Below are the change in volume per atom and distance to the site's neighbours of 12 point defects in crystals that contain silver. All values were calculated with PBE in VASP.

| crystal | crystal structure | defect | change in volume (%) | mean distance to neighbours (Å) |
|---|---|---|---|---|
| CuAgS | Pnma | 25% Cd | 9.03 | 2.591 |
| AlAgO2 | R-3m | Sc-doped, cell of 28 atoms | 3.25 | 2.099 |
| Li2AgF4 | C2/c | 12.5% Mg | 2.29 | 2.004 |
| Cs2InAgBr6 | I4/mmm | I-doped, cell of 30 atoms | 1.73 | 2.911 |
| AgCl | rock salt | Br-doped, cell of 32 atoms | 0.83 | 2.863 |
| Ta2Ag2Te3S3 | Amm2 | 16.7% As | 0.44 | 2.709 |
| CsAgF3 | I4/mcm | 16.7% O | 0.40 | 2.011 |
| Ag2BrCl | R-3m | 25% Zn, −1.5% biaxial strain in the (0001) plane | -0.48 | 2.819 |
| NaTa2AgS6 | C2/m | W-doped, cell of 30 atoms | -0.85 | 2.542 |
| CuAgAs2Te2 | Pmn2_1 | Se-doped, cell of 24 atoms | -1.48 | 2.593 |
| InAgO2 | P6_3/mmc | Ge-doped, cell of 32 atoms | -1.69 | 2.004 |
| TaCo2Ag | P4/mmm | 25% V | -1.79 | 2.647 |

In this set, the distance to the site's neighbours did not follow the change in volume per atom in any recognisable pattern.